Crystals of space group R-3m that contain tellurium: band gap and lattice parameter a

For 8 crystals of space group R-3m that contain tellurium, the band gap and lattice parameter a were calculated with r2SCAN+rVV10 in VASP and are given in the table.

```
crystal	band gap (eV)	a (Å)
KLaTe2	1.915	4.69
MgTe	2.462	4.63
Sb2Te2Se	0.154	4.20
Y2Te2S	0.777	4.18
Sb2TeSe2	0.554	4.12
PtTe	0.000	3.97
P4Te3	0.000	3.82
Ti3Te4	0.000	3.72
```

Among the crystals listed, the lattice parameter a is largest for KLaTe2 at 4.69 Å and smallest for Ti3Te4 at 3.72 Å. The lattice parameter a mostly increases along with the band gap. MgTe does not follow this tendency. Compared with KLaTe2, it has the larger band gap (2.462 eV against 1.915 eV), but the smaller lattice parameter a (4.63 Å against 4.69 Å).